For 9 crystals of three elements we compute the minimum direct gaps with r2SCAN in VASP 6.6.1. The table gives the values. Before these calculations, we relax the crystal structures with r2SCAN+rVV10. We compute the mean atomic mass from the formula rather than from the simulations.

| crystal | structure | mean atomic mass (u) | minimum direct gap (eV) |
|---|---|---|---|
| Pb2TeSe | Pmn2_1 | 155.2 | 0.77 |
| Ge3Te2Se | P3m1 | 92.0 | 0.73 |
| ZnSnSe2 | P-6m2 | 85.5 | 0.77 |
| HfPtS4 | P2/m | 83.6 | 1.21 |
| MgSnSe2 | P4/nmm | 75.2 | 0.85 |
| Pb3SO6 | Cmcm | 75.0 | 3.13 |
| Sc2GeSe4 | R3m | 68.3 | 0.90 |
| GeSnS3 | P2_1/c | 57.5 | 1.90 |
| Mg3GeO4 | Cm | 26.2 | 3.08 |

Crystals with a higher mean atomic mass mostly have a smaller minimum direct gap. Pb3SO6 departs from this tendency. Its mean atomic mass is higher than that of GeSnS3 (75.0 u against 57.5 u), but its minimum direct gap is larger (3.13 eV against 1.90 eV). Pb3SO6 has the largest minimum direct gap in the table (3.13 eV), and Ge3Te2Se has the smallest minimum direct gap (0.73 eV). Close values of the mean atomic mass (75.2 u for MgSnSe2, 75.0 u for Pb3SO6) do not bring close values of the minimum direct gap, which are 0.85 eV and 3.13 eV. Averaging over the 5 crystals that contain selenium, we obtain a minimum direct gap of 0.80 eV. The remaining crystals average 2.33 eV.